The unnamed code was used to compute the Poisson's ratio and Young's modulus of 17 crystals that contain aluminium with PBEsol. The table collects the results.

| crystal | Poisson's ratio | Young's modulus (GPa) |
|---|---|---|
| LiAlTe2 (I-42d) | 0.3165 | 33 |
| AlIn3SbAsP2 (Pmm2) | 0.2898 | 76 |
| AlGa2In2As5 (R3m) | 0.2740 | 85 |
| AlIn3P3N (P3m1) | 0.3129 | 90 |
| Ba2AlOsS6 (Fm-3m) | 0.3177 | 92 |
| AlGaSbP (Pm) | 0.2596 | 95 |
| Li2ZnAl (F-43m) | 0.1787 | 95 |
| AlAs (wurtzite) | 0.2755 | 97 |
| AlP (rock salt) | 0.3085 | 125 |
| AlCuWMo (F-43m) | 0.3993 | 126 |
| Hf2AlCu (P4/mmm) | 0.3062 | 147 |
| TiAl2Pt (P4/mmm) | 0.3168 | 165 |
| Al2Ga4P3N3 (C222) | 0.2650 | 174 |
| Al2NiCu (Heusler) | 0.3120 | 175 |
| Al5PtW2 (P4/mmm) | 0.3169 | 190 |
| ZnAlGaO4 (Imma) | 0.2949 | 238 |
| NbAl2Ru3 (P-3m1) | 0.2917 | 298 |

At the top for Poisson's ratio stands AlCuWMo, with 0.3993. At the bottom stands Li2ZnAl, with 0.1787. Knowing the Poisson's ratio of a crystal in this table tells you little about its Young's modulus.